Results for crystals of three elements: net spin moments per atom

The table below covers 9 crystals of three elements. Its columns give the net spin moments per atom. None of these values was measured. They come from MS2 calculations in GPAW 26.7.0. We did not relax the structures with the same method. That step was done with PBE. Unlike the other columns, the mean atomic mass depends only on the formula.

| crystal | structure | mean atomic mass (u) | net moment per atom (μB) |
|---|---|---|---|
| Mn2AlB2 | Cmmm | 31.70 | 0.001 |
| Mn2ZnO4 | Imma | 34.18 | 0.286 |
| Ga2CuO4 | spinel | 38.14 | 0.143 |
| ZrMnO3 | R3c | 38.83 | 1.000 |
| CuGeO2 | P3m1 | 42.04 | 0.067 |
| Ti2CoCu | P4/nmm | 54.55 | 0.334 |
| Ni2PBr | R3m | 57.07 | 0.272 |
| Mn3Zn4Cu | Im-3m | 61.23 | 0.000 |
| TiInAs2 | P3m1 | 78.13 | 0.250 |

The largest net spin moment per atom belongs to ZrMnO3 (1.000 μB). The smallest net spin moment per atom belongs to Mn3Zn4Cu (0.000 μB). Sort the crystals by the net spin moment per atom, and the mean atomic mass shows no clear pattern.